The table lists the mean nearest-neighbour distance and density of 13 crystals of three elements, calculated with r2SCAN in the unnamed code. Unlike the other columns, the mean atomic mass follows directly from the formula.

```
crystal             mean nearest-neighbour distance (Å)  density (g/cm³)  mean atomic mass (u)
Sc3InN4 (Pmm2)                                     2.14              4.6                  38.2
CdAgN (P6_3/mmc)                                   2.43              8.2                  78.1
RbIn2Au4 (I4/mcm)                                  2.85             11.0                 157.6
GaInTe3 (C2/m)                                     2.78              5.9                 113.5
ScGa3O6 (Cm)                                       1.91              5.5                  35.0
WMo3N4 (P6_3mc)                                    2.14             10.9                  66.0
HfTiN2 (P4/nmm)                                    2.11              9.9                  63.6
TaNb2P3 (Cm)                                       2.53              8.0                  76.6
CoAgSi2 (Pmn2_1)                                   2.33              6.2                  55.7
TaWN2 (Pmm2)                                       2.20             15.6                  98.2
Ti3SnO8 (Immm)                                     1.96              5.0                  32.5
Ta3MoO8 (Cm)                                       1.95              8.1                  63.9
Sc3GeC2 (P6_3/mmc)                                 2.39              4.1                  38.6
```

Of all entries, RbIn2Au4 shows the largest mean nearest-neighbour distance (2.85 Å) and ScGa3O6 the smallest mean nearest-neighbour distance (1.91 Å). Where the mean atomic mass is higher, the mean nearest-neighbour distance is usually larger too.

One case against the trend: for WMo3N4 the mean atomic mass is 66.0 u and the mean nearest-neighbour distance is 2.14 Å, for Sc3GeC2 the mean atomic mass is 38.6 u and the mean nearest-neighbour distance is 2.39 Å. The higher mean atomic mass here comes with the smaller mean nearest-neighbour distance. The same holds for Ta3MoO8 against Sc3InN4: mean atomic mass 63.9 u against 38.2 u, hence higher for Ta3MoO8, while the mean nearest-neighbour distance of Ta3MoO8 (1.95 Å) is smaller than the 2.14 Å of Sc3InN4.